The table below lists the band gaps of 10 crystals that contain oxygen, calculated with PBE+D3 in VASP. The crystal structures used here had been relaxed beforehand with PBEsol. Unlike the other columns, the mean atomic mass comes from the formula alone, not from the calculations. Band gaps calculated with PBE+D3 are usually smaller than measured ones. Whether all of these crystals can be made is not something calculations of this kind can answer. Some of them exist only on paper.

```
crystal     structure  band gap (eV)  mean atomic mass (u)
Sr2Ca2Bi2O       Imm2            0.7                 98.48
CuSnO2         P4/nmm            0.0                 53.56
LaAl2BiO6    P4_2/mcm            2.9                 49.78
GaInO3            R-3            1.8                 46.51
CaSb2O6         P-31m            2.8                 42.18
Zn3CuO4          P3m1            0.0                 40.46
Al2GaInO6          Cm            2.9                 33.45
SiGeO4         I4_1md            2.9                 27.45
KCaCO3F         P-6m2            4.5                 22.60
SiO2         P4_12_12            5.6                 20.03
```

Crystals with a higher mean atomic mass tend to have a smaller band gap, though not without exceptions. LaAl2BiO6 goes against the trend when set beside Zn3CuO4. Its mean atomic mass is higher, 49.78 u against 40.46 u, while its band gap is larger, 2.9 eV against 0.0 eV.